This table gives calculated band gaps for 9 crystals of space group Imm2 that contain phosphorus. The method is PBEsol, and the calculations were done in GPAW. Before these calculations, the structures had been relaxed with PBE. The mean atomic mass is taken from the formula of each crystal. It is not a result of the calculations.

| crystal | mean atomic mass (u) | band gap (eV) |
|---|---|---|
| Al5SbP4 | 38 | 0.479 |
| Al4GaAs2P3 | 42 | 1.320 |
| Ga3AsP2 | 58 | 1.030 |
| Ga5SbP4 | 59 | 0.472 |
| Ga2InAsP2 | 65 | 0.441 |
| Nb3AsP2 | 69 | 0.000 |
| TaNbP2 | 84 | 0.000 |
| Ta3Nb3As2P4 | 91 | 0.000 |
| Ta3AsP2 | 113 | 0.000 |

Where the band gap is larger, the mean atomic mass is mostly lower. Not every crystal fits. Al4GaAs2P3 has the larger band gap (1.320 eV, against 0.479 eV for Al5SbP4) but the higher mean atomic mass (42 u, against 38 u). Splitting the table helps here. The 4 crystals that contain gallium have a mean band gap of 0.816 eV, the others one of 0.096 eV. Calculated band gaps from PBEsol are typically below the measured ones.